## Computed band gap and lattice parameter a of selected crystals of space group Pna2_1

This entry collects calculated values of the band gap and lattice parameter a for 8 crystals of space group Pna2_1. All calculations were carried out in SIESTA at the vdW-DF-cx level.

| crystal | band gap (eV) | a (Å) |
|---|---|---|
| MgSiP2 | 1.81 | 6.597 |
| MgGeP2 | 1.33 | 6.815 |
| ZnSiN2 | 3.53 | 5.256 |
| MgSiN2 | 4.03 | 5.297 |
| MgGeN2 | 2.55 | 5.551 |
| ZnGeN2 | 1.79 | 5.484 |
| MgSiAs2 | 1.54 | 6.894 |
| MgGeAs2 | 0.61 | 7.109 |

At the upper end of the lattice parameter a values stands MgGeAs2, with 7.109 Å. At the lower end stands ZnSiN2, with 5.256 Å. For most pairs of crystals in the table, the one with the larger band gap has the smaller lattice parameter a. One departure from this pattern concerns MgSiP2 and ZnGeN2. The band gap of MgSiP2 is larger (1.81 eV against 1.79 eV), while its lattice parameter a is larger (6.597 Å against 5.484 Å). The 4 crystals that contain nitrogen have a mean lattice parameter a of 5.397 Å, against 6.854 Å for the remaining entries.